Data brief on sheets that contain vanadium: density of states near the Fermi level and maximum atomic spin moment

For 6 sheets that contain vanadium, I give the density of states near the Fermi level and maximum atomic spin moment below. These are calculated values, obtained with PBE as implemented in GPAW. I used structures that had already been relaxed with PBE+D3(BJ).

```
crystal          form  DOS within 0.2 eV of the Fermi level (states/eV per atom)  max. spin moment of an atom (μB)
VSnSe3S      2 layers                                                       0.47                             0.918
HfVSe4       2 layers                                                       0.44                             1.185
VSn2S6   single layer                                                       0.37                             0.985
VMn3O8   single layer                                                       0.28                             2.841
VSbSe4       2 layers                                                       0.52                             0.724
VSe2         2 layers                                                       0.71                             0.313
```

On the whole, a higher density of states near the Fermi level mostly comes with a smaller maximum atomic spin moment here. I note an exception in HfVSe4 and VSn2S6. The density of states near the Fermi level is 0.44 states/eV per atom for HfVSe4 and 0.37 states/eV per atom for VSn2S6, and the maximum atomic spin moment is 1.185 μB and 0.985 μB, so the maximum atomic spin moment of HfVSe4 is larger. The largest maximum atomic spin moment in the table belongs to VMn3O8, at 2.841 μB, and the smallest to VSe2, at 0.313 μB.